## Computed values of minimum direct gap, ionisation energy, electron affinity and mean nearest-neighbour distance for films that contain oxygen

This table gives calculated values of the minimum direct gap, ionisation energy, electron affinity and mean nearest-neighbour distance for 6 films that contain oxygen, with every calculation done in VASP 6.6.1 at the PBEsol level.

```
crystal       crystal structure                   film  minimum direct gap (eV)  ionisation energy (eV)  electron affinity (eV)  mean nearest-neighbour distance (Å)
CO2(0001)                P3_221                  7.7 Å                     5.51                    9.22                     3.9                                1.334
BeO(001)               P4_2/mnm                  8.1 Å                     5.45                    7.04                     1.6                                1.578
CaMoO4(001)              I4_1/a                 11.3 Å                     3.29                    7.40                     4.1                                1.875
TaNO(001)                  C2/m                 19.2 Å                     1.82                    6.10                     4.4                                1.940
Ga2O3(001)                 C2/m                 11.3 Å                     1.15                    6.83                     5.7                                1.850
Ti3S2O4(001)                  –  7 Å, S at the surface                     1.07                    6.89                     5.8                                2.011
```

In most cases, the crystals with a larger minimum direct gap are the ones whose electron affinity is smaller, so the two properties tend to change in opposite directions. CO2(0001) does not follow this trend, however: its minimum direct gap is larger than that of BeO(001) (5.51 eV against 5.45 eV), yet its electron affinity, 3.9 eV, is larger than the 1.6 eV of BeO(001). The minimum direct gap ranges from 1.07 eV for Ti3S2O4(001), which has the smallest minimum direct gap, up to 5.51 eV for CO2(0001), which has the largest minimum direct gap.